# Table of gap between filled and empty levels and maximum atomic spin moment for point defects in crystals that contain nitrogen

The gap between filled and empty levels and maximum atomic spin moment given here for 11 point defects in crystals that contain nitrogen are results of PBEsol calculations run in Quantum ESPRESSO.

\begin{tabular}{lrrrr}
\hline
crystal & crystal structure & defect & gap between filled and empty levels (eV) & max. spin moment of an atom (μB) \\
\hline
ScN & zinc blende & 12.5\% Mg & 0.000 & 0.127 \\
Sn3N4 & Fd-3m & Sn vacancy (6-fold site), cell of 27 atoms & 0.000 & 0.465 \\
Sc3AlN4 & R-3m & Hg-doped, cell of 32 atoms & 0.000 & 0.134 \\
Li3BN2 & I4\_1/amd & O-doped, cell of 24 atoms & 0.000 & 0.065 \\
AlGa2P2N & Imm2 & P interstitial, cell of 31 atoms & 0.000 & 0.111 \\
Ga3AlN4 & Pm & Pb-doped, cell of 32 atoms & 0.000 & 0.147 \\
Si4GeSnN8 & P1 & B-doped, cell of 28 atoms & 0.000 & 0.087 \\
AlGa5N6 & Cm & Ga vacancy (site 4 of 5), cell of 35 atoms & 0.016 & 0.463 \\
YAlN2 & P3m1 & 5.56\% C & 0.068 & 0.412 \\
TiSiN2O & Cc & 16.7\% Cl & 0.114 & 0.284 \\
YAl4GaN6 & Cm & N vacancy (site 1 of 6), cell of 35 atoms & 0.236 & 0.052 \\
\hline
\end{tabular}

Of all entries, the Sn vacancy in Sn3N4 has the largest maximum atomic spin moment (0.465 μB) and the N vacancy in YAl4GaN6 the smallest maximum atomic spin moment (0.052 μB). Within this table, the maximum atomic spin moment cannot be read from the gap between filled and empty levels.